## Table of formation energy, mean nearest-neighbour distance and density for crystals of space group P4/mmm

The table lists the formation energy, mean nearest-neighbour distance and density of 10 crystals of space group P4/mmm, calculated with MS1 in VASP. The column for mean atomic mass is derived from the formula alone.

```
crystal     formation energy (eV/atom)  mean atomic mass (u)  mean nearest-neighbour distance (Å)  density (g/cm³)
FeNi2Pd                         -0.122                  69.9                                 2.57             9.68
Al3Rh2Ru                        -1.099                  64.6                                 2.56             8.13
Fe2CoNi4Pd                      -0.124                  64.0                                 2.50             9.33
FeCoNi2                         -0.151                  58.0                                 2.47             8.93
Al3Ni2Ru                        -0.744                  49.9                                 2.51             6.72
Mg3BN3                          -0.868                  18.0                                 1.75             2.79
Al3Cu2Ru                        -0.508                  51.5                                 2.56             6.55
CoNi                            -0.070                  58.8                                 2.42             9.25
Al3Co2Ru                        -0.700                  50.0                                 2.49             6.89
TaNbRh6                         -0.639                 111.4                                 2.72            12.93
```

Crystals with a higher mean atomic mass mostly have a higher density. One exception: Al3Rh2Ru has a higher mean atomic mass than CoNi (64.6 u against 58.8 u), while its density is lower (8.13 g/cm³ against 9.25 g/cm³).

Despite heavier atoms, Al3Rh2Ru has the lower density. Each atom occupies 13.200 Å³ against 10.555 Å³ for CoNi, and since density is mean atomic mass over volume per atom, the larger volume explains the result. TaNbRh6 has the highest density in the table (12.93 g/cm³), and Mg3BN3 has the lowest (2.79 g/cm³).